This table lists the minimum direct gaps of 13 crystals of space group P3m1, which I calculated with PBE in SIESTA 5.4.2. I took the crystal structures as relaxed with PBEsol and did not relax them again. Unlike the other columns, the mean atomic mass needs no calculation beyond the formula.

```
crystal	mean atomic mass (u)	minimum direct gap (eV)
SiC	20.05	3.13
ZrSi2GeO8	29.00	4.09
Sc3AlIn2N6	39.63	1.27
Ga2BP3	40.53	0.94
Al2GaAsP2	43.43	1.69
ZrHfTiO6	45.95	2.07
Y3GaN4	49.06	1.28
YInN2	57.94	1.39
NaAgBrCl	61.55	2.17
Cd4HgS5	81.05	0.71
In2AsP	83.88	0.23
MgZnCd4Te4Se2	100.64	0.71
TlAu3IN	156.03	0.53
```

I find the largest minimum direct gap for ZrSi2GeO8 (4.09 eV) and the smallest minimum direct gap for In2AsP (0.23 eV). I see a tendency for crystals with a larger minimum direct gap to have a lower mean atomic mass, with some exceptions. This does not hold for NaAgBrCl and Sc3AlIn2N6: NaAgBrCl has the larger minimum direct gap of the two, 2.17 eV against 1.27 eV, and still the higher mean atomic mass, 61.55 u against 39.63 u.